### Computed volume per atom and density for crystals with the fcc structure

For 14 crystals with the fcc structure, volume per atom and density were calculated with PBE+SOC, using the unnamed code. The results are tabulated below.

| crystal | volume per atom (Å³) | density (g/cm³) |
|---|---|---|
| Cs | 117 | 1.9 |
| Sr | 55 | 2.7 |
| Y | 32 | 4.5 |
| Sb | 28 | 7.3 |
| Sc | 25 | 3.0 |
| Cd | 23 | 8.2 |
| Hf | 22 | 13.2 |
| Ga | 19 | 6.1 |
| Au | 18 | 18.4 |
| Pd | 15 | 11.5 |
| Ir | 15 | 22.0 |
| Cu | 12 | 8.8 |
| Cr | 12 | 7.3 |
| Mn | 11 | 8.5 |

As a rule, the density is lower in crystals whose volume per atom is larger. An exception: Hf has a larger volume per atom than Cr (22 Å³, 12 Å³), while its density of 13.2 g/cm³ is higher than the 7.3 g/cm³ of Cr. Hf is denser than Cr although it has the larger volume per atom. The reason is atomic mass: its atoms average 178 u, against 52 u for Cr. Density is mean atomic mass over volume per atom, so the heavier atoms decide it. Likewise, Au does not follow the tendency when set against Mn. Its volume per atom is larger (18 Å³ compared with 11 Å³), and still its density is higher (18.4 g/cm³ compared with 8.5 g/cm³). Density is mean atomic mass divided by volume per atom. For Au the volume per atom is larger than for Mn, but the mean atomic mass is higher too, 197 u against 55 u. The heavier atoms make Au the denser of the two. Of all entries, Cs shows the largest volume per atom (117 Å³) and Mn the smallest (11 Å³).